The table below lists change in volume per atom, maximum gap near the Fermi level and distance to the site's neighbours for 13 point defects in crystals that contain zirconium, calculated with PBEsol in VASP.

| crystal | crystal structure | defect | change in volume (%) | max. gap near the Fermi level (eV) | mean distance to neighbours (Å) |
|---|---|---|---|---|---|
| BaSrZrTiO6 | F-43m | Ta-doped, cell of 40 atoms | 1.3 | 2.544 | 1.9805 |
| ZrTi3O8 | Pm | V-doped, cell of 24 atoms | -0.9 | 2.667 | 1.8605 |
| ZrCdO3 | R3c | Hf-doped, cell of 30 atoms | -0.4 | 2.539 | 2.0863 |
| ZrSn3S8 | R-3m | 8.33% Ga | -1.0 | 0.565 | 2.4898 |
| ZrHfO4 | Cmmm | Bi-doped, cell of 24 atoms | 2.4 | 2.519 | 2.2144 |
| ZrHfTi2O8 | Imm2 | 16.7% Al | -0.7 | 2.372 | 1.9514 |
| ZrHf3O8 | Pmm2 | Ta-doped, cell of 24 atoms | -0.3 | 3.937 | 2.0091 |
| ZrO2 | Pca2_1 | 12.5% Nb | -0.9 | 3.147 | 2.1077 |
| ZrHfSn2S8 | C2/m | Se-doped, cell of 24 atoms | 0.7 | 0.269 | 2.7073 |
| Ba3ZrSn2O9 | P4/mmm | Sr-doped, cell of 30 atoms | -0.8 | 1.500 | 2.9064 |
| SrZrO3 | Pnma | Pb-doped, cell of 40 atoms | 0.2 | 3.435 | 2.7573 |
| Li4ZrO4 | Cmcm | 6.25% N | 1.0 | 3.083 | 2.0771 |
| ZrCoBi | half-Heusler | Pb-doped, cell of 24 atoms | 0.1 | 0.937 | 2.6781 |

- In this table, maximum gap near the Fermi level and change in volume per atom show no clear relation.
- Bi-doped ZrHfO4 has the largest change in volume per atom, 2.4 %, and ZrSn3S8 with 8.33% Ga the smallest, -1.0 %.
- The maximum gap near the Fermi level of Hf-doped ZrCdO3 is 2.539 eV, close to 2.519 eV for Bi-doped ZrHfO4. Their change in volume per atom values, -0.4 % and 2.4 %, are clearly apart.